### Table of calculated minimum direct gap and lattice parameter a for crystals with the wurtzite structure

Calculations with LAK, carried out in VASP, provided the minimum direct gap and lattice parameter a of the 14 crystals with the wurtzite structure given in the table. Unlike the other columns, the mean atomic mass is not obtained from the calculations but from the formula of each crystal.

| crystal | minimum direct gap (eV) | a (Å) | mean atomic mass (u) |
|---|---|---|---|
| ZnS | 3.1 | 3.85 | 49 |
| CdO | 0.3 | 3.69 | 64 |
| SiC | 4.9 | 3.08 | 20 |
| SnC | 1.4 | 3.60 | 65 |
| GeC | 3.5 | 3.27 | 42 |
| MgSe | 3.7 | 4.23 | 52 |
| SiSn | 0.7 | 4.30 | 73 |
| MgTe | 3.2 | 4.61 | 76 |
| ZnO | 1.4 | 3.29 | 41 |
| BN | 9.2 | 2.56 | 12 |
| SiGe | 1.1 | 3.95 | 50 |
| MgS | 4.6 | 4.02 | 28 |
| ZnSe | 2.2 | 4.06 | 72 |
| GaN | 2.5 | 3.22 | 42 |

The largest lattice parameter a in the table is found for MgTe, at 4.61 Å, and the smallest for BN, at 2.56 Å. The mean atomic masses and lattice parameters a in the table are broadly correlated: crystals with a higher mean atomic mass mostly show a larger lattice parameter a. Counter to this tendency, the lattice parameter a of SnC (3.60 Å) is smaller than that of MgS (4.02 Å), even though the mean atomic mass of SnC is higher (65 u vs 28 u). Another deviation is observed for CdO and SiGe. The higher mean atomic mass is obtained for CdO (64 u, against 50 u for SiGe), but the lattice parameter a of CdO, 3.69 Å, is smaller than the value of 3.95 Å obtained for SiGe. When the crystals are divided according to whether they contain magnesium, the mean lattice parameter a is 4.29 Å for the 3 that do and 3.53 Å for those that do not. A monotonic increase of the lattice parameter a is found down the group in the series SiC 3.08 Å, GeC 3.27 Å, SnC 3.60 Å.